Below are 17 films with (11-20) faces that contain phosphorus. For each, electron affinity, band gap and mean nearest-neighbour distance were calculated with PBE, using the unnamed plane-wave code.

```json
[
  {"crystal": "InBPN(11-20)", "crystal structure": "P3m1", "film": "5.1 Å", "electron affinity (eV)": 4.570, "band gap (eV)": 0.4, "mean nearest-neighbour distance (Å)": 1.746},
  {"crystal": "Al2PN(11-20)", "crystal structure": "P3m1", "film": "8.7 Å", "electron affinity (eV)": 3.957, "band gap (eV)": 1.1, "mean nearest-neighbour distance (Å)": 1.987},
  {"crystal": "GaBP2(11-20)", "crystal structure": "P3m1", "film": "7.1 Å", "electron affinity (eV)": 4.235, "band gap (eV)": 0.9, "mean nearest-neighbour distance (Å)": 2.041},
  {"crystal": "InBP2(11-20)", "crystal structure": "P3m1", "film": "3.7 Å", "electron affinity (eV)": 4.349, "band gap (eV)": 0.9, "mean nearest-neighbour distance (Å)": 2.041},
  {"crystal": "Ga2In2AsPN2(11-20)", "crystal structure": "–", "film": "7 Å, P at the surface", "electron affinity (eV)": 4.490, "band gap (eV)": 0.2, "mean nearest-neighbour distance (Å)": 2.168},
  {"crystal": "In4P3N(11-20)", "crystal structure": "R3m", "film": "4.1 Å", "electron affinity (eV)": 3.855, "band gap (eV)": 1.6, "mean nearest-neighbour distance (Å)": 2.352},
  {"crystal": "Al4SbAsP2(11-20)", "crystal structure": "R3m", "film": "4.1 Å", "electron affinity (eV)": 3.689, "band gap (eV)": 2.0, "mean nearest-neighbour distance (Å)": 2.368},
  {"crystal": "Al2Ga3AsP4(11-20)", "crystal structure": "R3m", "film": "5.9 Å", "electron affinity (eV)": 4.963, "band gap (eV)": 0.5, "mean nearest-neighbour distance (Å)": 2.371},
  {"crystal": "Al5As2P3(11-20)", "crystal structure": "R3m", "film": "5.9 Å", "electron affinity (eV)": 5.085, "band gap (eV)": 0.4, "mean nearest-neighbour distance (Å)": 2.386},
  {"crystal": "Al3As2P(11-20)", "crystal structure": "P3m1", "film": "6.0 Å", "electron affinity (eV)": 5.054, "band gap (eV)": 0.4, "mean nearest-neighbour distance (Å)": 2.409},
  {"crystal": "AlInP2(11-20)", "crystal structure": "R3m", "film": "16.2 Å", "electron affinity (eV)": 4.112, "band gap (eV)": 1.3, "mean nearest-neighbour distance (Å)": 2.415},
  {"crystal": "Al4GaAs4P(11-20)", "crystal structure": "R3m", "film": "6.0 Å", "electron affinity (eV)": 4.968, "band gap (eV)": 0.4, "mean nearest-neighbour distance (Å)": 2.432},
  {"crystal": "Ga5As4P(11-20)", "crystal structure": "R3m", "film": "8.1 Å", "electron affinity (eV)": 3.919, "band gap (eV)": 1.1, "mean nearest-neighbour distance (Å)": 2.435},
  {"crystal": "Li4CdP2(11-20)", "crystal structure": "R-3m", "film": "8.7 Å", "electron affinity (eV)": 3.178, "band gap (eV)": 1.1, "mean nearest-neighbour distance (Å)": 2.438},
  {"crystal": "GaIn4P5(11-20)", "crystal structure": "R3m", "film": "8.3 Å", "electron affinity (eV)": 3.973, "band gap (eV)": 1.3, "mean nearest-neighbour distance (Å)": 2.496},
  {"crystal": "In5AsP4(11-20)", "crystal structure": "R3m", "film": "8.5 Å", "electron affinity (eV)": 4.046, "band gap (eV)": 1.1, "mean nearest-neighbour distance (Å)": 2.565},
  {"crystal": "In2SbP(11-20)", "crystal structure": "P3m1", "film": "13.3 Å", "electron affinity (eV)": 4.183, "band gap (eV)": 0.5, "mean nearest-neighbour distance (Å)": 2.639}
]
```

Al5As2P3(11-20) has the largest electron affinity in the table, 5.085 eV. The smallest electron affinity belongs to Li4CdP2(11-20), with 3.178 eV. Where the band gap is larger, the electron affinity is mostly smaller. AlInP2(11-20) does not follow this. Its band gap is larger than that of Al2PN(11-20), 1.3 eV against 1.1 eV. Yet its electron affinity is larger: 4.112 eV against 3.957 eV. GaIn4P5(11-20) and Li4CdP2(11-20) form a further exception. GaIn4P5(11-20) has the larger band gap (1.3 eV, with 1.1 eV for Li4CdP2(11-20)). Its electron affinity is nevertheless larger (3.973 eV, with 3.178 eV for Li4CdP2(11-20)). Of the crystals in the table, 8 contain arsenic. Mean electron affinity of this group: 4.527 eV. Mean electron affinity of the others: 4.046 eV.